Outward shift of the neighbours and maximum shift of a host atom across phosphorus vacancies

Calculated outward shift of the neighbours and maximum shift of a host atom for 8 phosphorus vacancies. Method: MACE-MPA-0. Code: MACE.

| crystal | crystal structure | defect | mean outward shift of neighbours (Å) | max. shift of a host atom (Å) |
|---|---|---|---|---|
| AlIn2P3 | P3m1 | P vacancy (next to 3 Al and 1 In), cell of 23 atoms | -0.20 | 0.88 |
| In2PN | R3m | P vacancy (site 2 of 2), cell of 31 atoms | -0.07 | 0.58 |
| AlGa2In3P6 | P3m1 | P vacancy (site 2 of 6), cell of 35 atoms | -0.41 | 0.45 |
| In4AsP3 | I-42m | P vacancy (site 2 of 2), cell of 31 atoms | -0.39 | 0.40 |
| LiP5 | Pna2_1 | P vacancy (site 5 of 5), cell of 23 atoms | 0.02 | 0.22 |
| Si3P4 | I-43d | P vacancy, cell of 27 atoms | -0.17 | 0.21 |
| CaLiP | P-62m | P vacancy (next to 3 Ca and 6 Li), cell of 26 atoms | 0.10 | 0.18 |
| Nb6AsP5 | C2 | P vacancy (site 2 of 3), cell of 35 atoms | 0.03 | 0.04 |

The P vacancy in CaLiP has the largest outward shift of the neighbours in the table, 0.10 Å. The P vacancy in AlGa2In3P6 has the smallest, -0.41 Å. As outward shift of the neighbours goes up, maximum shift of a host atom mostly goes down. A few rows do not fit. The P vacancy in AlIn2P3 is an exception with respect to the P vacancy in AlGa2In3P6. Its outward shift of the neighbours is larger (-0.20 Å against -0.41 Å), but its maximum shift of a host atom is larger (0.88 Å against 0.45 Å).